## Calculated values: ionisation energy, minimum direct gap and electron affinity of films that contain oxygen

The table lists ionisation energy, minimum direct gap and electron affinity for 9 films that contain oxygen. All values were calculated with r2SCAN+D3(BJ)-ATM in the unnamed code. The geometries come from an earlier relaxation with r2SCAN.

```
crystal           crystal structure    film  ionisation energy (eV)  minimum direct gap (eV)  electron affinity (eV)
KNa2AsO4(100)                 I-42m  14.3 Å                   6.548                      3.9                     2.6
TiO2(11-20)                  P6_222   9.5 Å                   7.560                      3.4                     4.2
LiNbO3(001)                    C2/c  14.7 Å                   6.464                      3.2                     3.3
ZrHf3O8(100)                   Cmmm  10.3 Å                   7.206                      3.2                     4.1
LaYO3(10-10)                    R32   5.2 Å                   4.204                      2.7                     1.5
MgZn4O5(110)                 I4/mmm   4.3 Å                   5.098                      2.2                     3.5
AlInCu2O4(10-10)              P-3m1   5.3 Å                   4.947                      1.5                     4.1
ScIn2Cu3O6(010)                C2/m   4.9 Å                   4.550                      1.0                     3.6
LiNbO2(11-20)              P6_3/mmc   4.3 Å                   2.970                      0.4                     2.8
```

Crystals with a higher ionisation energy mostly have a larger minimum direct gap too. Compare AlInCu2O4(10-10) and LaYO3(10-10). The ionisation energy is higher for AlInCu2O4(10-10) (4.947 eV) than for LaYO3(10-10) (4.204 eV). The minimum direct gap is smaller for AlInCu2O4(10-10) (1.5 eV) than for LaYO3(10-10) (2.7 eV). At 7.560 eV, the ionisation energy of TiO2(11-20) is the highest here. The ionisation energy of LiNbO2(11-20), 2.970 eV, is the lowest.